## Calculated volume per atom and density of crystals of space group R-3m

Listed below are the volume per atom and density of 17 crystals of space group R-3m, as obtained from calculations at the PBE level with GPAW. It should be added that the mean atomic mass follows from the formula alone and is not an outcome of the calculations.

```
crystal     volume per atom (Å³)  density (g/cm³)  mean atomic mass (u)
CuW                         14.5           14.212                123.69
Zn4GaCdOs2                  14.9           11.451                103.01
TaNbC2                      11.2           11.022                 74.47
ZrHf                        22.9            9.797                134.86
Al2Cu5Pt                    13.1            8.987                 70.85
GaInN2                      11.4            7.765                 53.14
HgSnSe2                     25.9            7.663                119.31
Ce2Zn17                     16.4            7.432                 73.25
YFe3                        15.2            7.000                 64.11
Ba2HgB2O6                   14.7            6.107                 53.90
CuSbS2                      19.2            5.405                 62.36
GeSn                        30.2            5.256                 95.67
NaNbN2                      12.1            4.954                 35.98
NaInH4                      11.6            3.393                 23.64
MgO2                        10.3            3.015                 18.77
B6P                          8.8            2.593                 13.69
Li4CdP2                     19.3            2.481                 28.87
```

CuW shows the highest density in the set, 14.212 g/cm³, while the lowest density, 2.481 g/cm³, is found for Li4CdP2. The data suggest a general tendency: where the density is higher, the mean atomic mass is usually higher too.

One departure from the trend concerns GaInN2 and GeSn. With 7.765 g/cm³ against 5.256 g/cm³, GaInN2 has the higher density, but its mean atomic mass (53.14 u) is lower than that of GeSn (95.67 u). The lower density of GeSn despite its heavier atoms is explained by the room they occupy: the volume per atom is 30.2 Å³, compared with 11.4 Å³ for GaInN2. GaInN2 and HgSnSe2 have nearly the same density (7.765 g/cm³ and 7.663 g/cm³), yet their mean atomic mass values differ clearly, at 53.14 u against 119.31 u.